We calculated the surface energy and mean nearest-neighbour distance of 11 films with (010) faces that contain oxygen with rigid-ion Morse in LAMMPS. The table collects the results.

```
crystal         crystal structure    film  surface energy (J/m²)  mean nearest-neighbour distance (Å)
Al2SiGeO7(010)                 Cm  11.8 Å                   2.48                                1.684
SiGeO4(010)                P2_1/c  10.9 Å                   1.88                                1.728
Mg2SiO4(010)                 Pbam  13.2 Å                   1.73                                1.847
MgSc2GeO6(010)             P2_1/c  10.6 Å                   1.80                                1.918
ZrGeO4(010)                  Cmmm  16.9 Å                   2.16                                1.920
ZrTiO4(010)              P2_12_12  10.3 Å                   1.93                                1.936
Li2TiO3(010)                 Immm   5.9 Å                   1.26                                1.938
MgZn2O3(010)               Cmc2_1  17.0 Å                   1.24                                1.946
TiSnO4(010)                  Cmmm  13.3 Å                   1.80                                1.948
Mg5ZnO6(010)                 Cmmm  12.7 Å                   1.10                                2.105
Ca2SnO4(010)                 Pbam  14.5 Å                   1.50                                2.118
```

- Of all entries, Ca2SnO4(010) has the largest mean nearest-neighbour distance and Al2SiGeO7(010) the smallest mean nearest-neighbour distance, with 2.118 Å and 1.684 Å.
- As a tendency, a smaller mean nearest-neighbour distance is found together with a higher surface energy.
- One exception is ZrTiO4(010), whose surface energy (1.93 J/m²) is higher than that of Mg2SiO4(010) (1.73 J/m²) while its mean nearest-neighbour distance (1.936 Å) is larger than that of Mg2SiO4(010) (1.847 Å).
- The same holds for ZrGeO4(010) and SiGeO4(010): although the surface energy of ZrGeO4(010) (2.16 J/m²) is higher than that of SiGeO4(010) (1.88 J/m²), the mean nearest-neighbour distance of ZrGeO4(010) (1.920 Å) is larger than that of SiGeO4(010) (1.728 Å).